# Table of transverse speed of sound and formation energy for crystals of space group R-3m that contain nitrogen

For 16 crystals of space group R-3m that contain nitrogen, transverse speed of sound and formation energy were calculated with PET-OMat-S in UPET and are given in the table.

| crystal | transverse speed of sound (km/s) | formation energy (eV/atom) |
|---|---|---|
| Y2Sc5N7 | 5.35 | -1.876 |
| Zr3HfN4 | 3.86 | -1.819 |
| Sc4AlN5 | 5.75 | -1.786 |
| Sc6InN7 | 5.19 | -1.640 |
| Sc4GaN5 | 4.77 | -1.571 |
| Sc4InN5 | 4.93 | -1.508 |
| Zr2PN | 4.09 | -1.478 |
| Hf2Ta3N5 | 2.43 | -1.273 |
| ZrNb3N4 | 3.39 | -1.140 |
| TiNb6N7 | 3.26 | -1.028 |
| Nb5CN4 | 3.61 | -0.849 |
| Al2PN | 3.96 | -0.484 |
| TaMo3N4 | 2.52 | -0.318 |
| ZnGeN2 | 3.13 | 0.182 |
| Sn2PN | 2.51 | 0.350 |
| InBiN2 | 2.45 | 0.524 |

- The transverse speed of sound ranged from 2.43 km/s for Hf2Ta3N5 to 5.75 km/s for Sc4AlN5.
- On the whole, a higher transverse speed of sound went with a lower formation energy in this table.
- The comparison of Sc4InN5 with Zr3HfN4 ran the other way. With 4.93 km/s against 3.86 km/s, Sc4InN5 had the higher transverse speed of sound, yet its formation energy of -1.508 eV/atom was higher than the -1.819 eV/atom of Zr3HfN4.
- With a transverse speed of sound of 2.43 km/s, Hf2Ta3N5 was close to InBiN2 at 2.45 km/s. In formation energy, however, the two stood apart, at -1.273 eV/atom and 0.524 eV/atom.